Computed values of electron affinity, surface energy, minimum direct gap and mean nearest-neighbour distance across films with (100) faces

For 18 films with (100) faces, the electron affinity, surface energy, minimum direct gap and mean nearest-neighbour distance were calculated with PBEsol using the unnamed plane-wave code. The results are collected in the following table.

```
crystal          crystal structure    film  electron affinity (eV)  surface energy (J/m²)  minimum direct gap (eV)  mean nearest-neighbour distance (Å)
Ag2SiSe3(100)               Cmc2_1  12.0 Å                     4.2                   0.11                     1.25                                2.364
ZnCd2Te3(100)                 Imm2   6.7 Å                     3.6                   0.30                     1.59                                2.660
Ag2HgGeSe4(100)              I-42m   5.9 Å                     4.5                   0.40                     1.15                                2.412
CuSbS2(100)                   Pnma   9.0 Å                     4.8                   0.45                     0.66                                2.329
Ag2S3(100)                    Fdd2  15.0 Å                     4.4                   0.49                     0.90                                2.217
CdAg2SiS4(100)               I-42m   5.5 Å                     3.6                   0.59                     2.40                                2.232
Sr3SiO(100)                   Pnma  10.6 Å                     1.7                   0.63                     0.15                                2.610
HfTiO4(100)                   C2/m   6.0 Å                     4.0                   0.65                     3.78                                1.889
ZrGeO4(100)                   C2/m   5.6 Å                     3.1                   0.67                     3.72                                1.878
ZrTiO4(100)                   Pmma   3.9 Å                     4.2                   0.70                     3.20                                1.891
SiO2(100)                   Pna2_1   5.1 Å                     2.8                   0.70                     5.65                                1.621
BaZn2P2(100)                I4/mmm   4.0 Å                     2.3                   0.72                     1.19                                2.454
In2CuAgS4(100)                 I-4   8.4 Å                     4.3                   0.82                     0.82                                2.317
Sr2MgSb2(100)               Cmc2_1   7.1 Å                     3.5                   0.83                     0.31                                2.975
Mg2InCuS4(100)               I-42m   8.4 Å                     3.9                   1.14                     1.27                                2.364
FeAsSe(100)                 P2_1/c  10.7 Å                     4.7                   1.16                     0.30                                2.276
SiGeO4(100)                 Pmn2_1   5.6 Å                     5.2                   1.17                     2.90                                1.716
Y2O3(100)                     C2/m   4.5 Å                     1.9                   1.29                     3.16                                2.178
```

No crystal in the table exceeds the minimum direct gap of SiO2(100), which is 5.65 eV, and none falls below that of Sr3SiO(100), which is 0.15 eV. As a rule, the crystals whose mean nearest-neighbour distance is larger are those whose minimum direct gap is smaller. The tendency is not without exceptions. The tendency does not hold for ZnCd2Te3(100) and FeAsSe(100): with 2.660 Å the mean nearest-neighbour distance of ZnCd2Te3(100) is larger than the 2.276 Å of FeAsSe(100), while the minimum direct gap of ZnCd2Te3(100), 1.59 eV, is larger than that of FeAsSe(100), 0.30 eV. The tendency likewise fails for BaZn2P2(100) relative to CuSbS2(100). With values of 2.454 Å and 2.329 Å, the mean nearest-neighbour distance of BaZn2P2(100) is larger, whereas its minimum direct gap (1.19 eV) is larger than that of CuSbS2(100) (0.66 eV).